### Calculation record: maximum shift of a host atom and density of states near the Fermi level of point defects in crystals that contain tellurium

Calculations with r2SCAN+D3(BJ) in the unnamed plane-wave code gave the maximum shift of a host atom and density of states near the Fermi level of 10 point defects in crystals that contain tellurium, which the table reports.

| crystal | crystal structure | defect | max. shift of a host atom (Å) | DOS within 0.4 eV of the Fermi level (states/eV per atom) |
|---|---|---|---|---|
| BiSb3Te6 | Cm | Sb vacancy (site 3 of 3), cell of 29 atoms | 0.76 | 0.20 |
| Pt5Te2Se8 | P-3m1 | Se-on-Pt antisite (site 1 of 3), cell of 45 atoms | 0.20 | 0.27 |
| ZrHfTe2Se2 | P3m1 | Se vacancy (next to 3 Zr), cell of 23 atoms | 0.05 | 0.32 |
| PtTeS | P-3m1 | S-on-Pt antisite (next to 6 S), cell of 24 atoms | 0.47 | 0.32 |
| PtTe2 | CdI2 type | Te-on-Pt antisite, cell of 27 atoms | 0.25 | 0.40 |
| MoTe2 | P2_1/m | Mo vacancy (site 1 of 2), cell of 23 atoms | 0.79 | 0.40 |
| Ta2W2TeS7 | P3m1 | Te-on-S antisite (site 3 of 7), cell of 36 atoms | 0.15 | 0.43 |
| HfTaTeSe3 | Pm | Se vacancy (site 4 of 6), cell of 23 atoms | 0.09 | 0.47 |
| La4InTe3 | I4/mmm | In interstitial, cell of 33 atoms | 0.41 | 0.48 |
| Zr3Te2 | I4/mmm | Zr vacancy (13-fold site), cell of 24 atoms | 0.25 | 0.69 |

Of all entries, the Zr vacancy in Zr3Te2 has the highest density of states near the Fermi level (0.69 states/eV per atom) and the Sb vacancy in BiSb3Te6 the lowest density of states near the Fermi level (0.20 states/eV per atom). Ordering the crystals by density of states near the Fermi level gives no recognisable order in the maximum shift of a host atom.